### Density and minimum direct gap in a set of crystals of space group P-1

Using the unnamed code with r2SCAN+rVV10, we calculated the density and minimum direct gap for 9 crystals of space group P-1. The table shows what came out.

```
crystal          density (g/cm³)  minimum direct gap (eV)
H12C11S                     1.35                     2.80
H5C5N3O                     1.59                     2.63
H5C5SN3                     1.60                     2.10
H3C4S2NO                    1.82                     1.32
H5SeC9ClO                   2.13                     1.29
TeH5C9ClO                   2.40                     1.03
PTeH2C8F3                   2.64                     1.28
PbH22C16Br6N2F2             2.66                     1.29
Te6H2C7                     4.54                     0.56
```

Crystals with a larger minimum direct gap mostly have a lower density. The tendency does not hold everywhere. Compare PbH22C16Br6N2F2 and TeH5C9ClO: the minimum direct gap is 1.29 eV for PbH22C16Br6N2F2 and 1.03 eV for TeH5C9ClO, while the density is 2.66 g/cm³ for PbH22C16Br6N2F2 and 2.40 g/cm³ for TeH5C9ClO, so the density of PbH22C16Br6N2F2 is higher. Taking only the 3 crystals that contain tellurium, we get a mean minimum direct gap of 0.96 eV. The other crystals give 1.91 eV.